We run VASP with r2SCAN on 13 crystals of space group Cm and report their calculated effective hole mass, formation energy, effective electron mass and band gap in the table.

| crystal | hole mass (mₑ) | formation energy (eV/atom) | electron mass (mₑ) | band gap (eV) |
|---|---|---|---|---|
| Ga6Sb4AsP | 0.1 | -0.29 | 0.038 | 0.4 |
| AlGa3InSbAs4 | 0.1 | -0.40 | 0.048 | 0.6 |
| Al5Ga6InSb9As3 | 0.1 | -0.29 | 0.090 | 0.6 |
| In4BP5 | 0.2 | -0.21 | 0.318 | 0.5 |
| MgCd3HgSe5 | 0.2 | -0.79 | 0.095 | 0.9 |
| MgCd4Te4S | 0.3 | -0.69 | 0.130 | 1.3 |
| K3NaAg8S6 | 0.3 | -0.58 | 0.230 | 0.3 |
| Ge5SnC6 | 0.4 | 0.42 | 0.321 | 1.7 |
| Zn4CdSeS4 | 0.4 | -0.91 | 0.172 | 2.1 |
| Mg3Zn2CdTe6 | 0.4 | -0.80 | 0.168 | 2.1 |
| MgZn4HgSe2S4 | 0.5 | -0.90 | 0.172 | 1.5 |
| MgZn7O8 | 0.7 | -1.82 | 0.219 | 1.5 |
| TiCu4GeS6 | 0.9 | -0.66 | 0.651 | 0.3 |

The effective electron mass ranges from 0.038 mₑ for Ga6Sb4AsP to 0.651 mₑ for TiCu4GeS6. Where the effective electron mass is larger, the effective hole mass is usually larger too. An exception is In4BP5, whose effective electron mass of 0.318 mₑ is larger than that of Mg3Zn2CdTe6 (0.168 mₑ), while its effective hole mass, 0.2 mₑ, is smaller than that of Mg3Zn2CdTe6, 0.4 mₑ. Ge5SnC6 and MgZn7O8 likewise break the pattern. Ge5SnC6 shows the larger effective electron mass, 0.321 mₑ compared with 0.219 mₑ, but its effective hole mass is smaller, at 0.4 mₑ compared with 0.7 mₑ for MgZn7O8. For the 3 crystals that contain arsenic, the mean effective electron mass is 0.059 mₑ, while the remaining crystals average 0.248 mₑ.